## Net spin moment per atom, formation energy and density of crystals of space group Imm2

With LDA in SIESTA 5.4.2, the net spin moment per atom, formation energy and density were calculated for 7 crystals of space group Imm2. The results are listed in the table.

| crystal | net moment per atom (μB) | formation energy (eV/atom) | density (g/cm³) |
|---|---|---|---|
| MnZn2O3 | 0.0 | -1.6281 | 5.6 |
| Zn2CoO3 | 0.0 | -1.3788 | 5.9 |
| HfIn2Cu2SnO8 | 0.0 | -1.8329 | 7.5 |
| Nb2VSnO8 | 0.2 | -2.6622 | 5.9 |
| VMoSn2O8 | 0.2 | -2.1480 | 6.3 |
| MnZnCdSe3 | 0.8 | -0.3537 | 5.3 |
| MnZnCdTe3 | 0.8 | -0.0320 | 5.6 |

Of all entries, the formation energy of MnZnCdTe3 is highest (-0.0320 eV/atom). That of Nb2VSnO8 is lowest (-2.6622 eV/atom). In most cases, a higher formation energy goes with a lower density. Exceptions may occur. Against this tendency, the density of HfIn2Cu2SnO8 (7.5 g/cm³) is higher than that of Nb2VSnO8 (5.9 g/cm³), although HfIn2Cu2SnO8 has a higher formation energy (-1.8329 eV/atom against -2.6622 eV/atom). A mean formation energy of -0.8482 eV/atom is obtained for the 4 crystals that contain zinc. The remaining crystals give -2.2144 eV/atom.